The data set covers 9 crystals of space group Pmm2. Their volume per atom and density are computed values, from LDA calculations run in the unnamed plane-wave code. The column giving mean atomic mass is obtained from each formula and is not an outcome of the calculations.

\begin{tabular}{lrrr}
\hline
crystal & mean atomic mass (u) & volume per atom (Å³) & density (g/cm³) \\
\hline
SiGePb2 & 129 & 29.3 & 7.302 \\
SnPbSe2 & 121 & 26.7 & 7.528 \\
Ti2TaNi6Pt3 & 101 & 12.4 & 13.498 \\
VSnPbC & 97 & 20.6 & 7.851 \\
NiCu7Ag2Pt2 & 92 & 12.4 & 12.391 \\
NbWCN & 76 & 10.3 & 12.171 \\
Ru2PS & 66 & 13.9 & 7.920 \\
Ru2SN & 62 & 11.8 & 8.761 \\
SrCaTiSnO6 & 39 & 12.2 & 5.302 \\
\hline
\end{tabular}

As a rule, though not without exception, a larger volume per atom is accompanied by a higher mean atomic mass in this set. SrCaTiSnO6 and NbWCN go against this tendency. The volume per atom of SrCaTiSnO6 is larger (12.2 Å³ compared with 10.3 Å³), but its mean atomic mass, at 39 u, is lower than the 76 u of NbWCN. Although their volume per atom is almost identical, 12.4 Å³ for Ti2TaNi6Pt3 and 12.2 Å³ for SrCaTiSnO6, the two differ markedly in mean atomic mass: 101 u against 39 u.